**Band gap and effective electron mass of crystals that contain oxygen**

Here we look at 8 crystals that contain oxygen. Their band gap and effective electron mass, given in the table, come from calculations with mBJ carried out in VASP 6.6.1. The crystal structures used here had been relaxed beforehand with another method, r2SCAN. The mean atomic mass is fixed by the formula, so it is not among the calculated results.

| crystal | band gap (eV) | mean atomic mass (u) | electron mass (mₑ) |
|---|---|---|---|
| NaLaZr2O6 (I-42m) | 4.11 | 44 | 3.99 |
| ZrTiGe2O6 (P4mm) | 2.23 | 38 | 1.37 |
| CuAg7O4 (R-3m) | 0.60 | 74 | 1.25 |
| YSc2AlO6 (P-6m2) | 5.23 | 30 | 0.71 |
| YHfNO2 (Pmma) | 1.83 | 63 | 0.59 |
| NaZnCO3F (P-6m2) | 6.01 | 24 | 0.57 |
| MgGe2O5 (P-1) | 4.78 | 31 | 0.42 |
| Zn6Te5O (P31m) | 1.12 | 87 | 0.19 |

The band gap ranges from 0.60 eV for CuAg7O4 up to 6.01 eV for NaZnCO3F. If we order the crystals by mean atomic mass, the band gap mostly decreases along the list, so a higher mean atomic mass tends to come with a smaller band gap. A case that runs against it is NaLaZr2O6, whose mean atomic mass of 44 u exceeds the 38 u of ZrTiGe2O6, while its band gap of 4.11 eV is larger than the value for ZrTiGe2O6, 2.23 eV.